## Calculated Debye temperature and lattice parameter a for crystals of the CsCl type

We have now calculated the Debye temperature and lattice parameter a for 11 crystals of the CsCl type, using PBEsol in GPAW 26.7.0, and the results are collected in the table.

| crystal | elastic Debye temperature (K) | a (Å) |
|---|---|---|
| HfRu | 354.2 | 3.21 |
| AuSn | 80.3 | 3.48 |
| CsCl | 168.1 | 4.06 |
| NiGe | 202.5 | 2.93 |
| RuSi | 530.1 | 2.91 |
| CePt | 129.3 | 3.51 |
| ZnIr | 329.8 | 2.99 |
| YCd | 239.4 | 3.68 |
| HfZn | 274.8 | 3.26 |
| TiCu | 358.5 | 3.04 |
| MgAg | 289.7 | 3.28 |

The Debye temperature is highest for RuSi and lowest for AuSn, with values of 530.1 K and 80.3 K. Where the lattice parameter a is larger, the Debye temperature is usually lower.

Compare HfRu with NiGe. The lattice parameter a is larger for HfRu (3.21 Å against 2.93 Å), but the Debye temperature of HfRu is higher (354.2 K against 202.5 K). The lattice parameter a barely separates NiGe from RuSi, at 2.93 Å and 2.91 Å, while the Debye temperature does, at 202.5 K and 530.1 K.